The following table contains calculated values of the outward shift of the neighbours, maximum gap near the Fermi level, maximum shift of a host atom and defect formation energy for 9 point defects in crystals that contain sodium. The calculations were carried out in the unnamed plane-wave code with PBEsol.

```
crystal      crystal structure                                             defect  mean outward shift of neighbours (Å)  max. gap near the Fermi level (eV)  max. shift of a host atom (Å)  defect formation energy (eV)
Na6S5O                    P31m          S vacancy (site 2 of 3), cell of 35 atoms                                  −1.2                                 1.2                           1.22                          0.37
Na3SbSe4                 I-43m                       Se vacancy, cell of 31 atoms                                  −0.4                                 0.8                           0.35                          0.43
NaMgBO3                   C2/c          O vacancy (5-fold site), cell of 35 atoms                                  −0.2                                 2.7                           0.18                          6.38
Na2SrCdSb2              Pmc2_1                       Cd vacancy, cell of 23 atoms                                   0.0                                 0.3                           0.29                          1.78
NaCrSe2                   R-3m                       Na vacancy, cell of 27 atoms                                   0.0                                 0.8                           0.08                          1.94
Na3Li3CdBr8               C2/m  Cd-on-Na antisite (site 1 of 2), cell of 30 atoms                                   0.0                                 2.9                           0.06                          3.22
NaLiAsPN4                  I-4                 P-on-Li antisite, cell of 32 atoms                                   0.1                                 1.5                           0.37                          5.13
Na3Ag2Cl5                 Immm         Na vacancy (site 1 of 2), cell of 29 atoms                                   0.1                                 2.0                           0.22                          3.30
NaTi2BiO6                   R3  Bi-on-Ti antisite (6-fold site), cell of 40 atoms                                   0.2                                 1.2                           0.37                          7.64
```

The defect formation energy ranges from 0.37 eV for the S vacancy in Na6S5O to 7.64 eV for the Bi-on-Ti antisite in NaTi2BiO6. Crystals with a larger outward shift of the neighbours mostly have a higher defect formation energy as well. This does not hold for the Cd vacancy in Na2SrCdSb2 and the O vacancy in NaMgBO3. The outward shift of the neighbours of the Cd vacancy in Na2SrCdSb2 is larger (0.0 Å against −0.2 Å), but its defect formation energy is lower (1.78 eV against 6.38 eV). The defects are neutral, and their energies refer to atoms exchanged with the pure elements.